# Calculated mean nearest-neighbour distance, Grüneisen parameter and minimum optical phonon frequency for crystals of space group Pnma

UPET was used to calculate mean nearest-neighbour distance, Grüneisen parameter and minimum optical phonon frequency at the PET-OMAD-S level for 9 crystals of space group Pnma, and the table reports the values obtained.

| crystal | mean nearest-neighbour distance (Å) | Grüneisen parameter at 300 K | min. optical phonon at Γ (cm⁻¹) |
|---|---|---|---|
| Sr2Ge | 3.17 | 1.18 | 58.1 |
| Mg2Ge | 2.71 | 1.77 | 52.4 |
| LuPtSi | 2.61 | 1.89 | 71.0 |
| ZrMoSi | 2.58 | 1.53 | 134.4 |
| ScPdSi | 2.56 | 1.81 | 101.6 |
| ZrPdSi | 2.56 | 1.76 | 112.9 |
| TiSi | 2.47 | 1.51 | 171.5 |
| TiB | 2.07 | 1.27 | 253.5 |
| CoB | 1.95 | 1.58 | 209.4 |

The largest value of mean nearest-neighbour distance is found for Sr2Ge, the smallest for CoB. The two values are 3.17 Å and 1.95 Å. Crystals with a higher minimum optical phonon frequency mostly have a smaller mean nearest-neighbour distance. The tendency does not hold for ZrMoSi compared with ScPdSi. Although the minimum optical phonon frequency of ZrMoSi is higher (134.4 cm⁻¹ against 101.6 cm⁻¹), its mean nearest-neighbour distance, 2.58 Å, is larger than the 2.56 Å of ScPdSi.